Listed are 7 point defects in crystals that contain selenium and their gap between filled and empty levels and defect formation energy. The calculations used LDA and were carried out in VASP 6.6.1.

| crystal | crystal structure | defect | gap between filled and empty levels (eV) | defect formation energy (eV) |
|---|---|---|---|---|
| GaCu2BSe4 | I-4 | Ga-on-B antisite, cell of 32 atoms | 0.98 | −0.91 |
| Cd2SeS | Pmn2_1 | S-on-Se antisite, cell of 32 atoms | 0.68 | −0.30 |
| Mg3Cd5Te6Se2 | R3m | Mg-on-Cd antisite (site 2 of 5), cell of 48 atoms | 0.64 | −0.96 |
| Hg2SeS | P-4m2 | Se vacancy, cell of 31 atoms | 0.44 | 2.00 |
| As2Se3 | – | As vacancy (6-fold site), sheet, cell of 29 atoms | 0.00 | 2.27 |
| K2Se | antifluorite | Cu interstitial, cell of 25 atoms | 0.00 | 2.63 |
| ZnCdSeS | P3m1 | Zn vacancy, −1.5% biaxial strain in the (0001) plane, cell of 35 atoms | 0.00 | 2.67 |

There is a broad trend in the table. A larger gap between filled and empty levels tends to go with a lower defect formation energy, though not in every case. Not every crystal fits. The Ga-on-B antisite in GaCu2BSe4 has the larger gap between filled and empty levels (0.98 eV, against 0.64 eV for the Mg-on-Cd antisite in Mg3Cd5Te6Se2) but the higher defect formation energy (−0.91 eV, against −0.96 eV).